Calculated band gap and electron affinity for films that contain oxygen

The table below lists the band gap and electron affinity of 6 films that contain oxygen, all calculated with PBEsol in CP2K 2026.2. Before these calculations, all structures were relaxed with LDA.

```
crystal          crystal structure    film  band gap (eV)  electron affinity (eV)
Cu3AgO2(110)                  Cmce   8.7 Å            0.3                   5.354
InGaZnO4(11-20)                R3m   4.9 Å            1.1                   4.641
LiNbO3(11-20)                  R3c  10.1 Å            3.1                   4.050
ZrO2(100)                 P4_2/nmc   7.1 Å            3.4                   2.425
HfO2(010)                   P2_1/c   5.1 Å            2.1                   1.683
MgO(001)                 rock salt  10.4 Å            3.9                   1.268
```

Among the crystals listed, MgO(001) has the largest band gap, at 3.9 eV, while Cu3AgO2(110) has the smallest, at 0.3 eV. There is a general tendency for the electron affinity to decrease as the band gap increases, with some departures from it. One departure concerns LiNbO3(11-20) and HfO2(010). The band gap is 3.1 eV for LiNbO3(11-20) and 2.1 eV for HfO2(010), while the electron affinity is 4.050 eV and 1.683 eV respectively, so the electron affinity of LiNbO3(11-20) is larger despite the larger band gap.